**Density of states near the Fermi level, density, formation energy and lattice parameter a of crystals of space group P-4m2 that contain germanium**

Calculated density of states near the Fermi level, density, formation energy and lattice parameter a are tabulated for 13 crystals of space group P-4m2 that contain germanium. Calculations were done with PBEsol in VASP 6.6.1.

```
crystal,DOS within 0.2 eV of the Fermi level (states/eV per atom),density (g/cm³),formation energy (eV/atom),a (Å)
SiGe2C,0.070,4.73,0.50,3.557
Ge3Pb,0.121,6.54,0.19,4.215
Si4GeC3,0.179,3.72,0.06,3.206
NiPd2SiGe2,0.305,8.52,-0.37,3.346
Fe4Co2SiGe,0.438,8.44,-0.32,3.942
CrAl2FeGe2,0.444,5.86,-0.19,3.891
CdGeBi2,0.521,9.19,0.15,4.442
TaGe2Pb,0.616,7.82,0.71,4.402
Ta2GeC,0.638,10.04,0.34,3.632
VGe2Sn,0.724,5.17,0.56,4.229
TaSiGe2,0.751,6.40,0.70,3.886
NbGe2Sn,0.762,5.51,0.57,4.198
WSiGe2,1.002,6.77,0.94,3.805
```

A tendency is seen: as the density of states near the Fermi level rises, the formation energy mostly rises with it. The trend is not followed by CrAl2FeGe2 and SiGe2C. The density of states near the Fermi level of CrAl2FeGe2 is higher (0.444 states/eV per atom, against 0.070 states/eV per atom for SiGe2C), while the formation energy of CrAl2FeGe2, at −0.19 eV/atom, is lower than the 0.50 eV/atom of SiGe2C. One more exception concerns Fe4Co2SiGe and Ge3Pb. The density of states near the Fermi level is higher for Fe4Co2SiGe (0.438 states/eV per atom) than for Ge3Pb (0.121 states/eV per atom), while the formation energy of Fe4Co2SiGe (−0.32 eV/atom) is lower than that of Ge3Pb (0.19 eV/atom). The highest density of states near the Fermi level is found for WSiGe2 (1.002 states/eV per atom), the lowest for SiGe2C (0.070 states/eV per atom).

Calculations like these leave open whether all of the crystals can be made. Some of them are only known on paper.